The 16 crystals that contain boron in the table come with their maximum zone-centre phonon frequency without LO shift, mean nearest-neighbour distance and density. These are PET-OMat-S results from UPET 0.3.1.

```
crystal	structure	max. phonon at Γ, no LO shift (cm⁻¹)	mean nearest-neighbour distance (Å)	density (g/cm³)
Al3B3PN5	P3m1	1142.9	1.703	3.18
GaB3SbN3	R3m	1249.6	1.605	3.57
Cu2B2SeS3	C2	630.7	2.047	4.51
AlGa2B3N6	P3m1	1162.2	1.687	4.54
CeB6	Pm-3m	1292.7	1.835	4.86
AlB6Sb7	Cm	582.9	2.316	5.65
AlIn4BN6	P3m1	1198.2	1.966	5.93
VGe2B	R3m	503.3	2.291	6.05
InBSbN	R3m	860.5	1.901	6.12
CrB	Cmcm	822.6	1.965	6.26
CrFeBP	Pmn2_1	521.6	2.133	6.36
MnWB8	P2/m	940.0	1.839	6.80
CoNiB2	P4/mmm	403.9	2.145	7.42
FeCoPt2B2	Fmm2	442.3	2.256	13.30
Ta6Si2B	P-62m	617.4	2.558	13.70
Pt5B	I4/mmm	772.8	2.281	18.64
```

- The highest maximum zone-centre phonon frequency without LO shift in the table belongs to CeB6, at 1292.7 cm⁻¹. The lowest belongs to CoNiB2, at 403.9 cm⁻¹.
- Crystals with a higher maximum zone-centre phonon frequency without LO shift mostly have a smaller mean nearest-neighbour distance.
- Compare Ta6Si2B (maximum zone-centre phonon frequency without LO shift 617.4 cm⁻¹, mean nearest-neighbour distance 2.558 Å) with CoNiB2 (maximum zone-centre phonon frequency without LO shift 403.9 cm⁻¹, mean nearest-neighbour distance 2.145 Å). Here the crystal with the higher maximum zone-centre phonon frequency without LO shift has the larger mean nearest-neighbour distance.
- Likewise, AlB6Sb7 and FeCoPt2B2 do not follow the tendency. The maximum zone-centre phonon frequency without LO shift is higher for AlB6Sb7 (582.9 cm⁻¹) than for FeCoPt2B2 (442.3 cm⁻¹). The mean nearest-neighbour distance of AlB6Sb7 is nonetheless larger (2.316 Å vs. 2.256 Å).

Whether each of these crystals can be made is an open question here. These calculations do not answer it. Some have never been made.